This table collects shear modulus, bulk modulus and mean nearest-neighbour distance for 8 crystals of space group I4/mmm that contain tin, all obtained from PBE calculations in the unnamed code.

| crystal | shear modulus (GPa) | bulk modulus (GPa) | mean nearest-neighbour distance (Å) |
|---|---|---|---|
| KLaZrSnO6 | 82.9 | 151 | 2.2184 |
| Ba4ZrTiSn2O12 | 92.1 | 146 | 2.2215 |
| Ba4Zr2SnPbO12 | 82.2 | 134 | 2.2754 |
| Ba3Sn2O7 | 61.7 | 109 | 2.2550 |
| CuAgSn | 13.7 | 69 | 2.7428 |
| YScSn | 37.7 | 64 | 3.1060 |
| Y2InSn5 | 19.2 | 57 | 3.3208 |
| SnPb6Se7 | 27.5 | 47 | 3.0801 |

The mean nearest-neighbour distance ranges from 2.2184 Å for KLaZrSnO6 to 3.3208 Å for Y2InSn5. As a rule, the bulk modulus is lower for the crystals whose mean nearest-neighbour distance is larger. Ba4Zr2SnPbO12 departs from the tendency relative to Ba3Sn2O7: a larger mean nearest-neighbour distance (2.2754 Å against 2.2550 Å) with a higher bulk modulus (134 GPa against 109 GPa). These calculations do not show whether all of these crystals can be made. Some exist only on paper.